The table below lists the density and mean nearest-neighbour distance of 10 crystals that contain aluminium, calculated with LAK in VASP 6.6.1.

```
crystal,structure,density (g/cm³),mean nearest-neighbour distance (Å)
AlPd,CsCl type,7.50,2.677
AlGa4Sb4As,Cm,4.92,2.630
AlAgPt2Mo12,P2/m,10.79,2.556
Al2SnC2,P-3m1,4.62,2.202
Sc2AlInN4,Cmmm,5.33,2.187
GaAl3N4,Pm-3m,4.99,2.049
AlBiO3,cubic perovskite,8.72,2.048
LuSc2AlO6,P-6m2,5.24,2.023
Al3WN2,Imm2,7.08,1.959
GaAlN2,R3m,4.65,1.912
```

Of all entries, AlAgPt2Mo12 has the highest density at 10.79 g/cm³, while Al2SnC2 has the lowest at 4.62 g/cm³. Sorting by density does not bring the mean nearest-neighbour distances into any recognisable pattern.

Averaged over the 3 crystals that contain gallium, the density is 4.85 g/cm³, against 7.04 g/cm³ for the rest. Similar density does not guarantee similar mean nearest-neighbour distance: AlGa4Sb4As (4.92 g/cm³, 2.630 Å) and GaAl3N4 (4.99 g/cm³, 2.049 Å) are a case in point.

As a caveat, a calculation of this type cannot confirm that all of these crystals can be made. Some are known only on paper.